# Computed volume per atom and band gap on the k-point mesh for crystals that contain zinc

For 20 crystals that contain zinc, the volume per atom and band gap on the k-point mesh were calculated with PBE+U in VASP 6.6.1. The results are given in the following table. Gaps under 0.1 eV are given as zero.

| crystal | structure | volume per atom (Å³) | gap on the k-point mesh (eV) |
|---|---|---|---|
| EuZnGe | P6_3/mmc | 24.4 | 0.00 |
| Gd5Zn2Ru3 | I2_13 | 22.7 | 0.00 |
| Eu3Zn10Rh | Pmmm | 21.5 | 0.00 |
| Gd6Zn16Cu7 | I-42m | 17.3 | 0.00 |
| GdZn6Cu2Ir4 | Immm | 15.7 | 0.00 |
| V2ZnCuO7 | C2 | 14.1 | 0.69 |
| Na2MnZnF7 | Imma | 13.4 | 1.28 |
| CaZnNiF6 | P-31c | 13.3 | 5.12 |
| Na2ZnCrF7 | Imma | 13.3 | 3.94 |
| VZn4InO7 | P6_3/mmc | 12.5 | 0.11 |
| YZn3CoO6 | R3m | 12.5 | 0.27 |
| MnZn3InO6 | Cm | 12.4 | 0.47 |
| MgZn8NiO10 | Cm | 12.3 | 0.60 |
| ZnCr2Co2O8 | P2_1 | 11.3 | 0.20 |
| MnZn3Fe8O16 | P-4m2 | 11.2 | 1.72 |
| VZnCrO4 | Imma | 11.1 | 1.82 |
| Mn5Zn3Ni4O16 | P-4m2 | 10.8 | 0.00 |
| LiMn3Zn2O8 | C2/c | 10.5 | 0.39 |
| Zn3Ni9O16 | C2 | 10.2 | 0.19 |
| Mn3ZnNi4O12 | Im-3 | 9.8 | 0.00 |

The largest volume per atom in the table belongs to EuZnGe (24.4 Å³). The smallest belongs to Mn3ZnNi4O12 (9.8 Å³). Within this set of crystals, the volume per atom shows no evident dependence on the band gap on the k-point mesh. Averaged over the 12 crystals that contain oxygen, the volume per atom is 11.6 Å³. For the others, the average is 17.7 Å³.